**Crystals of space group P-1: calculated mean nearest-neighbour distance and formation energy**

We calculated mean nearest-neighbour distance and formation energy for 13 crystals of space group P-1. The method was MACE-MPA-0, and the program was MACE. The formula of each crystal fixes its mean atomic mass. The calculations play no part in it.

| crystal | mean atomic mass (u) | mean nearest-neighbour distance (Å) | formation energy (eV/atom) |
|---|---|---|---|
| CoCuAs2P2 | 56 | 2.29 | -0.1244 |
| LuGaAg2O4 | 66 | 2.07 | -1.8877 |
| MnP4 | 36 | 2.21 | -0.3736 |
| CaCd3C4O12 | 31 | 1.51 | -1.7326 |
| Fe2SbAsS2 | 62 | 2.28 | -0.3833 |
| NaLiCu2O4 | 28 | 1.95 | -1.1586 |
| Cr2WMoSi8 | 51 | 2.54 | -0.3483 |
| Nb2Cu3O8 | 39 | 1.92 | -1.7360 |
| Y5Al3O12 | 36 | 2.00 | -3.4412 |
| SrCdAs2O7 | 42 | 1.84 | -1.8337 |
| Y2Sc4AlInN8 | 38 | 2.24 | -1.4336 |
| Zn2PHO5 | 27 | 1.53 | -1.9046 |
| Sb4S5O5 | 52 | 2.17 | -0.5144 |

The mean nearest-neighbour distance ranges from 1.51 Å for CaCd3C4O12 to 2.54 Å for Cr2WMoSi8. Crystals with a higher formation energy mostly have a larger mean nearest-neighbour distance as well. The tendency does not hold for CaCd3C4O12 and Y5Al3O12. CaCd3C4O12 has a higher formation energy (-1.7326 eV/atom vs. -3.4412 eV/atom). Its mean nearest-neighbour distance is nonetheless smaller (1.51 Å vs. 2.00 Å).